This entry holds the minimum optical phonon frequency and mean nearest-neighbour distance of 14 crystals that contain boron, as calculated with WC in SIESTA.

| crystal | structure | min. optical phonon at Γ (cm⁻¹) | mean nearest-neighbour distance (Å) |
|---|---|---|---|
| Ba2CaB2O6 | R-3m | 46.7 | 1.732 |
| Cd3BN3 | P4/mmm | 51.8 | 1.904 |
| LaSc3B | Pm-3m | 58.7 | 2.603 |
| Ba2ZnB2O6 | R-3m | 62.6 | 1.708 |
| NiAuB | Pmn2_1 | 80.6 | 2.079 |
| LaRh3B | Pm-3m | 81.8 | 2.299 |
| InBP2 | R3m | 83.1 | 2.136 |
| B2SbAs | P3m1 | 104.6 | 2.140 |
| Mg3BN3 | P4/mmm | 148.4 | 1.776 |
| B2SbAs | P-4m2 | 152.0 | 2.159 |
| BP | wurtzite | 207.5 | 1.968 |
| HfTiB4 | P6/mmm | 226.4 | 2.000 |
| ScNbB4 | P6/mmm | 246.6 | 2.013 |
| MgB2 | P6/mmm | 356.5 | 2.023 |

The largest mean nearest-neighbour distance in the table belongs to LaSc3B (2.603 Å), the smallest to Ba2ZnB2O6 (1.708 Å). In this table I see no clear relation between minimum optical phonon frequency and mean nearest-neighbour distance.